For 10 crystals of space group Cm, the formation energies were calculated at the PBEsol level using VASP. The results are collected in the following table. Note on the columns: the mean atomic mass is obtained from the formula, not from the calculations.

| crystal | formation energy (eV/atom) | mean atomic mass (u) |
|---|---|---|
| ScAlO3 | −3.24 | 24 |
| Al2B3As2P3 | −0.16 | 33 |
| Mg3SeS2 | −1.35 | 36 |
| Ti2TaN3 | −1.52 | 53 |
| Cs3Mg3BrCl8 | −2.00 | 56 |
| CoNiPbS4 | −0.27 | 65 |
| Ti2TaCo3 | −0.19 | 76 |
| AlGa2InSb3As | −0.13 | 90 |
| Pb2Sb2Te5 | −0.17 | 144 |
| Ni2Pt7Ir | 0.01 | 168 |

- The formation energy ranges from −3.24 eV/atom for ScAlO3 to 0.01 eV/atom for Ni2Pt7Ir.
- Crystals with a higher mean atomic mass tend to have a higher formation energy as well.
- Compare Cs3Mg3BrCl8 and Al2B3As2P3: the mean atomic mass is 56 u for Cs3Mg3BrCl8 and 33 u for Al2B3As2P3, so Cs3Mg3BrCl8 has the higher mean atomic mass. Its formation energy, however, is lower: −2.00 eV/atom against −0.16 eV/atom.